### Mean nearest-neighbour distance and maximum zone-centre phonon frequency without LO shift of crystals of space group Cmmm that contain platinum, calculated values

Calculated mean nearest-neighbour distance and maximum zone-centre phonon frequency without LO shift of 10 crystals of space group Cmmm that contain platinum are collected in the table. All values were obtained with EAM in LAMMPS.

| crystal | mean nearest-neighbour distance (Å) | max. phonon at Γ, no LO shift (cm⁻¹) |
|---|---|---|
| Fe2Ni9Pt | 2.4736 | 312.03 |
| Fe2Ni5Pt | 2.4864 | 303.86 |
| FeNi2Pt | 2.5206 | 291.95 |
| Fe4Ni3Pt | 2.4973 | 290.01 |
| CoNi2Pt | 2.5342 | 289.10 |
| Ni2PdPt | 2.6015 | 269.56 |
| Fe2PdPt | 2.6237 | 259.46 |
| Fe9Pd2Pt | 2.5774 | 253.82 |
| CoNiPt2 | 2.6033 | 246.50 |
| FeCo5Pt6 | 2.6143 | 243.47 |

The highest maximum zone-centre phonon frequency without LO shift in the set belongs to Fe2Ni9Pt, at 312.03 cm⁻¹, while FeCo5Pt6 has the lowest maximum zone-centre phonon frequency without LO shift, at 243.47 cm⁻¹. Crystals with a larger mean nearest-neighbour distance tend to have a lower maximum zone-centre phonon frequency without LO shift. Fe2PdPt departs from this trend. Its mean nearest-neighbour distance is larger than that of CoNiPt2 (2.6237 Å against 2.6033 Å), yet its maximum zone-centre phonon frequency without LO shift is higher (259.46 cm⁻¹ against 246.50 cm⁻¹). The mean maximum zone-centre phonon frequency without LO shift is 286.14 cm⁻¹ among the 7 crystals that contain nickel and 252.25 cm⁻¹ among the rest.